**Crystals of space group P6_3/mcm that contain germanium: calculated lattice parameter a and density**

For this exercise we took 6 crystals of space group P6_3/mcm that contain germanium and calculated their lattice parameter a and density with PBEsol, using Quantum ESPRESSO. The results are in the table.

| crystal | a (Å) | density (g/cm³) |
|---|---|---|
| Y5Ge3 | 8.4171 | 5.7 |
| Ti5Ge3 | 7.4959 | 6.1 |
| Ti2V3Ge3 | 7.3071 | 6.6 |
| Zr3Ti2Ge3 | 7.8155 | 6.9 |
| Ti2Nb3Ge3 | 7.5640 | 7.7 |
| Hf3Ti2Ge3 | 7.7527 | 10.3 |

Looking down the lattice parameter a column, we found the largest value for Y5Ge3 (8.4171 Å) and the smallest for Ti2V3Ge3 (7.3071 Å). We looked for a trend between the density and the lattice parameter a and did not find one in this table.